Computed density and volume per atom of crystals of space group Amm2 that contain tin

We calculated density and volume per atom for 8 crystals of space group Amm2 that contain tin with PET-OMAD-S in UPET 0.3.1, and the results are collected in the table below. Mean atomic mass is listed for reference only. It comes from the formula, not from the calculations.

| crystal | mean atomic mass (u) | density (g/cm³) | volume per atom (Å³) |
|---|---|---|---|
| Zn3GaPt3Sn | 121.2 | 13.1 | 15.3 |
| In4Ag3Au2Sn | 129.6 | 10.5 | 20.4 |
| SiSn | 73.4 | 4.6 | 26.7 |
| ZnSnAs2 | 83.5 | 5.5 | 25.1 |
| SiGe4Sn3 | 84.3 | 5.3 | 26.7 |
| Zn3Pt3SiSn | 116.0 | 12.7 | 15.2 |
| Ba2TiSnO6 | 53.7 | 6.6 | 13.5 |
| Y2GaSn2As | 93.3 | 6.7 | 23.0 |

Sorting by density mostly sorts by mean atomic mass as well: crystals with a higher density generally show a higher mean atomic mass. Ba2TiSnO6 and SiGe4Sn3 are a case where it does not hold. Ba2TiSnO6 has 6.6 g/cm³ for density and SiGe4Sn3 has 5.3 g/cm³, yet the mean atomic mass of Ba2TiSnO6 is lower, at 53.7 u against 84.3 u. For SiGe4Sn3, the larger volume per atom (26.7 Å³, versus 13.5 Å³ for Ba2TiSnO6) is what makes it less dense, even though its atoms are heavier on average. For Ba2TiSnO6 and Y2GaSn2As the density is almost equal (6.6 g/cm³ vs. 6.7 g/cm³), whereas the mean atomic mass is clearly different (53.7 u vs. 93.3 u). The highest density in the table belongs to Zn3GaPt3Sn, at 13.1 g/cm³, and the lowest to SiSn, at 4.6 g/cm³. Crystals that contain zinc (3 of them) average 10.4 g/cm³ in density, compared with 6.7 g/cm³ for the remainder.